Computed mean nearest-neighbour distance and band gap for a set of crystals that contain lithium

Listed in this table are 15 crystals that contain lithium, together with their mean nearest-neighbour distance and band gap. All values were calculated with PBEsol using VASP 6.6.1.

```json
[
  {"crystal": "LiPd3", "structure": "Cu3Au type", "mean nearest-neighbour distance (Å)": 2.70, "band gap (eV)": 0.0},
  {"crystal": "Li2ZrTi", "structure": "Imma", "mean nearest-neighbour distance (Å)": 2.89, "band gap (eV)": 0.0},
  {"crystal": "CaLi4N2", "structure": "I4_1/amd", "mean nearest-neighbour distance (Å)": 2.02, "band gap (eV)": 1.4},
  {"crystal": "Li3InS2", "structure": "Cmme", "mean nearest-neighbour distance (Å)": 2.36, "band gap (eV)": 0.0},
  {"crystal": "LiAs", "structure": "NiAs type", "mean nearest-neighbour distance (Å)": 2.48, "band gap (eV)": 0.0},
  {"crystal": "Sr4Li4AlSn3", "structure": "P3m1", "mean nearest-neighbour distance (Å)": 3.08, "band gap (eV)": 0.0},
  {"crystal": "LiAg", "structure": "R-3m", "mean nearest-neighbour distance (Å)": 2.78, "band gap (eV)": 0.0},
  {"crystal": "K3LiCr2O8", "structure": "P-3m1", "mean nearest-neighbour distance (Å)": 1.91, "band gap (eV)": 2.9},
  {"crystal": "KNaLi6Pb2O8", "structure": "P1", "mean nearest-neighbour distance (Å)": 2.02, "band gap (eV)": 1.5},
  {"crystal": "Li2TaNbS6", "structure": "P4/m", "mean nearest-neighbour distance (Å)": 2.47, "band gap (eV)": 0.0},
  {"crystal": "LiSc", "structure": "C2/m", "mean nearest-neighbour distance (Å)": 2.86, "band gap (eV)": 0.0},
  {"crystal": "LiO", "structure": "Pnma", "mean nearest-neighbour distance (Å)": 1.76, "band gap (eV)": 1.9},
  {"crystal": "Li2PCN", "structure": "I4mm", "mean nearest-neighbour distance (Å)": 1.74, "band gap (eV)": 2.1},
  {"crystal": "Li7Mg", "structure": "P-6m2", "mean nearest-neighbour distance (Å)": 3.02, "band gap (eV)": 0.0},
  {"crystal": "LiAl2AgPd4", "structure": "R-3m", "mean nearest-neighbour distance (Å)": 2.56, "band gap (eV)": 0.0}
]
```

Taken as a whole, the table shows a smaller mean nearest-neighbour distance for crystals whose band gap is larger. An exception is found in K3LiCr2O8 and LiO. The band gap of K3LiCr2O8 is larger (2.9 eV against 1.9 eV), but its mean nearest-neighbour distance, at 1.91 Å, is larger than that of LiO, at 1.76 Å.